### Point defects in crystals that contain tellurium: change in volume per atom and distance to the site's neighbours

Below are change in volume per atom and distance to the site's neighbours for 13 point defects in crystals that contain tellurium, as obtained from calculations with SevenNet-0+D3(BJ) in SevenNet.

```
crystal        crystal structure                                                                 defect  change in volume (%)  mean distance to neighbours (Å)
CrSiTe3                      R-3                                              B-doped, cell of 30 atoms                 -2.06                           2.1828
Mo4TeSe4S3                    Pm                                              P-doped, cell of 24 atoms                 -0.97                           2.4402
MgTe                    wurtzite                                             Cl-doped, cell of 36 atoms                 -1.87                           2.5536
MgCd2HgTe4                    Cm                                                               12.5% Cu                 -2.21                           2.5805
In4Te2SeS                   P3m1                                             As-doped, cell of 32 atoms                  0.54                           2.6352
Sb4Te3Se3                    P-1                                              P-doped, cell of 30 atoms                 -1.96                           2.6663
BiSb3Te6                     R3m                                                                5.56% P                 -1.83                           2.6796
In2CuAgTe2Se2                 C2                                             Sb-doped, cell of 32 atoms                 -0.24                           2.6869
Mo2Te2SeS                   P3m1                                                               12.5% Sb                 -0.37                           2.7158
Mo2TeSe3                    P3m1                                             In-doped, cell of 24 atoms                  2.52                           2.8302
Sb2TeSe2                     R3m                                              S-doped, cell of 35 atoms                 -0.49                           2.9220
Te                            C2  As-doped, +1.5% biaxial strain in the (11-20) plane, cell of 24 atoms                 -0.41                           2.9759
MnBi2Te2Se2                   Cm                                              I-doped, cell of 28 atoms                  1.79                           3.1346
```

Distance to the site's neighbours and change in volume per atom tend to move together here. Crystals with a larger distance to the site's neighbours mostly show a larger change in volume per atom. S-doped Sb2TeSe2 and As-doped In4Te2SeS do not follow this tendency. S-doped Sb2TeSe2 has the larger distance to the site's neighbours (2.9220 Å against 2.6352 Å), but its change in volume per atom is smaller (-0.49 % against 0.54 %). The largest distance to the site's neighbours in the table belongs to I-doped MnBi2Te2Se2 (3.1346 Å), the smallest to B-doped CrSiTe3 (2.1828 Å).